### Longitudinal speed of sound and density of states near the Fermi level of crystals of space group I4/mmm that contain cobalt

Each row gives the longitudinal speed of sound and density of states near the Fermi level of one of 6 crystals of space group I4/mmm that contain cobalt, as calculated with PBEsol in VASP 6.6.1.

```json
[
  {"crystal": "FeCo4", "longitudinal speed of sound (km/s)": 6.2, "DOS within 0.2 eV of the Fermi level (states/eV per atom)": 0.97},
  {"crystal": "CaCo2Ge2", "longitudinal speed of sound (km/s)": 5.6, "DOS within 0.2 eV of the Fermi level (states/eV per atom)": 0.45},
  {"crystal": "SrCo2Si2", "longitudinal speed of sound (km/s)": 5.7, "DOS within 0.2 eV of the Fermi level (states/eV per atom)": 0.45},
  {"crystal": "YCo2Si2", "longitudinal speed of sound (km/s)": 6.9, "DOS within 0.2 eV of the Fermi level (states/eV per atom)": 0.56},
  {"crystal": "Co2Ag", "longitudinal speed of sound (km/s)": 5.1, "DOS within 0.2 eV of the Fermi level (states/eV per atom)": 0.81},
  {"crystal": "HfCo2Si2", "longitudinal speed of sound (km/s)": 6.3, "DOS within 0.2 eV of the Fermi level (states/eV per atom)": 0.51}
]
```

In this table, density of states near the Fermi level and longitudinal speed of sound show no clear relation. The highest longitudinal speed of sound in the table belongs to YCo2Si2 (6.9 km/s), the lowest to Co2Ag (5.1 km/s).